Below are the band gap and formation energy of 7 crystals that contain hafnium. All values were calculated with BLYP in Quantum ESPRESSO.

| crystal | band gap (eV) | formation energy (eV/atom) |
|---|---|---|
| ZrHf4N5 (R-3m) | 0.000 | -1.662 |
| HfNbO4 (P-4m2) | 0.000 | -2.997 |
| HfTiO4 (P-4m2) | 2.347 | -3.261 |
| BaSrHf2O6 (I-42m) | 3.949 | -3.499 |
| BaSrZrHfO6 (I-4) | 3.673 | -3.458 |
| HfTi2CN2 (P-3m1) | 0.000 | -1.462 |
| HfN (rock salt) | 0.000 | -1.648 |

At the top of the range in formation energy stood HfTi2CN2 with -1.462 eV/atom, and at the bottom BaSrHf2O6 with -3.499 eV/atom. A higher formation energy tended to go with a smaller band gap. Across the table, the 4 crystals that contain oxygen had a mean formation energy of -3.304 eV/atom, and the others one of -1.591 eV/atom.